**Magnesium vacancies compared by defect formation energy, outward shift of the neighbours and maximum shift of a host atom**

Computed with PET-OMat-S+D3(BJ) (UPET 0.3.1): defect formation energy, outward shift of the neighbours and maximum shift of a host atom for 14 magnesium vacancies.

```json
[
  {"crystal": "MgI2", "crystal structure": "CdI2 type", "defect": "Mg vacancy, cell of 26 atoms", "defect formation energy (eV)": 0.46, "mean outward shift of neighbours (Å)": 0.024, "max. shift of a host atom (Å)": 0.04},
  {"crystal": "MgZnSi2N4", "crystal structure": "Pc", "defect": "Mg vacancy, cell of 31 atoms", "defect formation energy (eV)": 6.58, "mean outward shift of neighbours (Å)": 0.119, "max. shift of a host atom (Å)": 0.20},
  {"crystal": "MgZn2Te3", "crystal structure": "Imm2", "defect": "Mg vacancy, cell of 29 atoms", "defect formation energy (eV)": 3.13, "mean outward shift of neighbours (Å)": -0.302, "max. shift of a host atom (Å)": 0.39},
  {"crystal": "Ca2Mg4Bi3As", "crystal structure": "P3m1", "defect": "Mg vacancy (site 1 of 4), cell of 29 atoms", "defect formation energy (eV)": 1.69, "mean outward shift of neighbours (Å)": -0.141, "max. shift of a host atom (Å)": 0.28},
  {"crystal": "MgZn3O4", "crystal structure": "P3m1", "defect": "Mg vacancy, −2% biaxial strain in the (0001) plane, cell of 31 atoms", "defect formation energy (eV)": 8.16, "mean outward shift of neighbours (Å)": 0.149, "max. shift of a host atom (Å)": 0.16},
  {"crystal": "LiMgAs", "crystal structure": "half-Heusler", "defect": "Mg vacancy, cell of 47 atoms", "defect formation energy (eV)": 3.59, "mean outward shift of neighbours (Å)": 0.021, "max. shift of a host atom (Å)": 0.19},
  {"crystal": "MgHgTe2", "crystal structure": "R3m", "defect": "Mg vacancy, cell of 27 atoms", "defect formation energy (eV)": 3.07, "mean outward shift of neighbours (Å)": -0.328, "max. shift of a host atom (Å)": 0.45},
  {"crystal": "Mg2ZnCdO4", "crystal structure": "Cm", "defect": "Mg vacancy (site 2 of 2), cell of 31 atoms", "defect formation energy (eV)": 8.11, "mean outward shift of neighbours (Å)": 0.362, "max. shift of a host atom (Å)": 0.73},
  {"crystal": "MgZn2CdO4", "crystal structure": "Pm", "defect": "Mg vacancy, cell of 31 atoms", "defect formation energy (eV)": 8.10, "mean outward shift of neighbours (Å)": 0.419, "max. shift of a host atom (Å)": 0.97},
  {"crystal": "Mg2SeS", "crystal structure": "P-4m2", "defect": "Mg vacancy, cell of 31 atoms", "defect formation energy (eV)": 5.30, "mean outward shift of neighbours (Å)": -0.273, "max. shift of a host atom (Å)": 0.72},
  {"crystal": "Mg3Zn2O5", "crystal structure": "R-3m", "defect": "Mg vacancy (site 2 of 2), cell of 39 atoms", "defect formation energy (eV)": 7.68, "mean outward shift of neighbours (Å)": 0.119, "max. shift of a host atom (Å)": 0.14},
  {"crystal": "Mg2Zn3CdO6", "crystal structure": "R3", "defect": "Mg vacancy (site 2 of 2), cell of 23 atoms", "defect formation energy (eV)": 8.67, "mean outward shift of neighbours (Å)": 0.178, "max. shift of a host atom (Å)": 0.18},
  {"crystal": "MgZnCdO3", "crystal structure": "P3m1", "defect": "Mg vacancy (site 1 of 2), cell of 35 atoms", "defect formation energy (eV)": 8.06, "mean outward shift of neighbours (Å)": 0.290, "max. shift of a host atom (Å)": 0.31},
  {"crystal": "Mg2GeSnO6", "crystal structure": "R3", "defect": "Mg vacancy (site 1 of 2), cell of 39 atoms", "defect formation energy (eV)": 8.86, "mean outward shift of neighbours (Å)": 0.099, "max. shift of a host atom (Å)": 0.22}
]
```

Where the outward shift of the neighbours is larger, the defect formation energy is mostly higher as well. One exception is the Mg vacancy in MgZnCdO3. Its outward shift of the neighbours is larger than that of the Mg vacancy in Mg2GeSnO6 (0.290 Å vs 0.099 Å), but its defect formation energy is lower (8.06 eV vs 8.86 eV). The outward shift of the neighbours averages 0.312 Å over the 4 crystals that contain cadmium and −0.051 Å over the rest. Energies refer to neutral defects, and the pure elements serve as the reservoir for exchanged atoms.